Calculated values of band gap, density and volume per atom follow for 14 crystals of four elements. Method: r2SCAN. Program: VASP 6.6.1. Mean atomic mass is included for reference. It is derived from the formula alone.

| crystal | band gap (eV) | mean atomic mass (u) | density (g/cm³) | volume per atom (Å³) |
|---|---|---|---|---|
| TaNb3Si2C6 (P3m1) | 0.00 | 49 | 6.3 | 12.9 |
| Hg6TeSe3S2 (P3m1) | 0.00 | 136 | 7.7 | 29.4 |
| InCdAgSe3 (Cm) | 0.17 | 95 | 5.6 | 28.4 |
| AlIn3SbP3 (Pmm2) | 0.72 | 73 | 4.6 | 26.3 |
| SnPbCl2F2 (P4mm) | 2.93 | 72 | 6.0 | 20.0 |
| ZrHfSi2O8 (Pm) | 4.78 | 38 | 5.9 | 10.7 |
| ZnHgSeS (Pmm2) | 0.50 | 94 | 6.5 | 24.2 |
| LiGaPdH6 (P-31c) | 0.00 | 21 | 4.2 | 8.4 |
| MgCd2HgTe4 (Cm) | 1.00 | 120 | 5.7 | 35.0 |
| AlGaTl4Sb6 (Pm) | 0.00 | 137 | 6.6 | 34.5 |
| Sr2MnWO6 (Fm-3m) | 0.40 | 51 | 6.5 | 13.0 |
| ZrSn2Pb3O9 (Cmmm) | 3.13 | 73 | 8.7 | 13.9 |
| Ca2ZrSnO6 (Fm-3m) | 4.53 | 39 | 4.8 | 13.5 |
| SnSb2Te2Se2 (R-3m) | 0.00 | 111 | 6.4 | 28.6 |

In most cases, a higher mean atomic mass goes with a larger volume per atom. Compare TaNb3Si2C6 and Ca2ZrSnO6. Mean atomic mass: 49 u and 39 u. Volume per atom: 12.9 Å³ and 13.5 Å³. So TaNb3Si2C6 has the higher mean atomic mass but the smaller volume per atom. The volume per atom ranges from 8.4 Å³ for LiGaPdH6 to 35.0 Å³ for MgCd2HgTe4.